Collected below are the Fermi velocities of 12 crystals of two elements, obtained from r2SCAN calculations carried out with VASP. Geometries were taken from an earlier relaxation with PBEsol. As for the mean atomic mass, it follows from the formula alone and is not a product of the calculations.

| crystal | structure | mean Fermi velocity (×10⁵ m/s) | mean atomic mass (u) |
|---|---|---|---|
| V2H | C2/m | 3.6 | 34.30 |
| MnNi | CsCl type | 4.0 | 56.82 |
| FeNi3 | Fm-3m | 2.7 | 57.98 |
| CoNi | WC type | 3.6 | 58.81 |
| Cu3Rh | Cmmm | 4.1 | 73.39 |
| Al2W | I4/mmm | 3.9 | 79.27 |
| TiMo2 | Fmmm | 4.9 | 79.92 |
| NiAg | P3m1 | 3.9 | 83.28 |
| MgPb | Pmma | 12.4 | 115.75 |
| IrMo2 | fluorite | 4.0 | 128.04 |
| Ag3Pt | Cmmm | 10.5 | 129.67 |
| NiBi | NiAs type | 6.5 | 133.84 |

Of the crystals listed, MgPb has the highest Fermi velocity, at 12.4 ×10⁵ m/s, and FeNi3 the lowest, at 2.7 ×10⁵ m/s. Broadly speaking, Fermi velocity and mean atomic mass move together: the crystals whose Fermi velocity is higher mostly show a higher mean atomic mass. Counter to this trend, the Fermi velocity of Cu3Rh (4.1 ×10⁵ m/s) is higher than that of NiAg (3.9 ×10⁵ m/s), and yet the mean atomic mass of Cu3Rh (73.39 u) is lower than that of NiAg (83.28 u).